Below are the maximum atomic spin moments of 9 crystals of three elements. They were calculated with optB86b-vdW. The program was VASP. The structures used here were not relaxed with the same method. Their relaxation had been done with PBE. The formula of each crystal gives its mean atomic mass. No calculation is involved in that value.

```
crystal                max. spin moment of an atom (μB)  mean atomic mass (u)
ZrCoH3 (Cmcm)                                     0.516                    31
CsMo2O6 (Fd-3m)                                   0.375                    47
MnCoGe (P6_3/mmc)                                 2.644                    62
Co4Cu3Ag (I4/mmm)                                 1.697                    67
Mn2NiPd (P4/mmm)                                  3.466                    69
Co4NiRh2 (Imm2)                                   1.744                    71
MnCoSb (half-Heusler)                             3.154                    79
Mn2PdIr (P4/mmm)                                  3.239                   102
Mn2AuPd (Pmmm)                                    3.673                   103
```

In most cases, the crystal with the larger maximum atomic spin moment also has the higher mean atomic mass. Compare Mn2NiPd with MnCoSb. The maximum atomic spin moment is larger for Mn2NiPd (3.466 μB against 3.154 μB). The mean atomic mass is lower for Mn2NiPd (69 u against 79 u). This runs against the tendency.